Crystals that contain indium compared by band gap, longitudinal speed of sound and Young's modulus

Using the unnamed code and PBEsol, I worked out the band gap, longitudinal speed of sound and Young's modulus of 18 crystals that contain indium. The results are gathered in the table.

```
crystal    structure  band gap (eV)  longitudinal speed of sound (km/s)  Young's modulus (GPa)
YSc2InN4       I-4m2           0.68                                7.78                  308.6
Sc3GaInN5       Imm2           1.12                                7.88                  294.7
Al3InO6          R-3           3.73                                8.23                  267.6
Al3InN4        P-43m           2.46                                8.29                  244.6
Al2In4PN5       P3m1           0.00                                5.95                  139.7
Y3Sc2InP6       P3m1           0.00                                6.02                  128.2
InB2SbP2        P3m1           0.00                                5.55                  119.3
ScInO3            Cm           2.41                                6.03                  117.2
Ga2InP3       P6_3mc           0.87                                5.51                  108.3
GaIn2P3         Imm2           0.81                                5.14                   96.1
ThInTe        P4/nmm           0.00                                3.64                   92.5
AlGaInAs3       Imm2           0.45                                4.76                   89.4
InAu2Pd       P4/mmm           0.00                                3.62                   85.2
AlIn4As5         R3m           0.00                                4.25                   72.7
In2S3           R-3c           0.45                                4.81                   68.5
In2CuAsS2      I-4m2           0.00                                4.41                   66.9
In4CdSb4S        R3m           0.00                                3.56                   51.1
NaInS2        Pna2_1           2.07                                3.80                   26.4
```

If I sort the table by longitudinal speed of sound, Al3InN4 comes out on top at 8.29 km/s and In4CdSb4S at the bottom at 3.56 km/s. The Young's modulus and the longitudinal speed of sound largely move in step: the higher the one, the higher the other, as a rule. The rule does not hold for ThInTe compared with In2S3. Its Young's modulus is higher (92.5 GPa versus 68.5 GPa), but its longitudinal speed of sound is lower (3.64 km/s versus 4.81 km/s). On average, the longitudinal speed of sound is 7.47 km/s for the 4 crystals that contain nitrogen and 4.95 km/s for the rest.